The following density and volume per atom of 14 crystals of space group I-42m were calculated with UPET 0.3.1 at the PET-OMat-S level. Values of mean atomic mass come from the chemical formula rather than from the calculations.

| crystal | density (g/cm³) | volume per atom (Å³) | mean atomic mass (u) |
|---|---|---|---|
| AlGa3P4 | 3.6 | 20.9 | 45.01 |
| Mg2AlCuSe4 | 3.9 | 24.5 | 56.88 |
| Li2GePbS4 | 4.1 | 21.4 | 52.74 |
| ZnCu2GeS4 | 4.3 | 19.0 | 49.17 |
| GaIn3S4 | 4.4 | 25.3 | 67.80 |
| MgAg2SiSe4 | 4.7 | 25.8 | 73.00 |
| KLaTi2O6 | 5.1 | 12.2 | 36.97 |
| MnCu2SnSe4 | 5.3 | 24.2 | 77.08 |
| Cd2GeSnAs4 | 5.3 | 28.0 | 89.48 |
| BeCu2SnSe4 | 5.4 | 22.0 | 71.34 |
| CdAg2GeSe4 | 5.4 | 27.3 | 89.58 |
| Zr3TiO8 | 5.5 | 11.3 | 37.46 |
| Zr2HfNbO8 | 7.1 | 11.3 | 48.49 |
| Li2Cd2Pd7Pt5 | 13.1 | 15.5 | 122.44 |

Crystals with a higher mean atomic mass mostly have a larger volume per atom as well, though not without exception. The tendency does not hold for Li2Cd2Pd7Pt5 and Mg2AlCuSe4. With a higher mean atomic mass (122.44 u against 56.88 u), Li2Cd2Pd7Pt5 still has a smaller volume per atom (15.5 Å³ against 24.5 Å³). The mean volume per atom is 11.6 Å³ for the 3 crystals that contain oxygen and 23.1 Å³ for all others. With mean atomic masses of 49.17 u and 48.49 u, ZnCu2GeS4 and Zr2HfNbO8 are almost alike in mean atomic mass, yet their volumes per atom differ clearly: 19.0 Å³ against 11.3 Å³.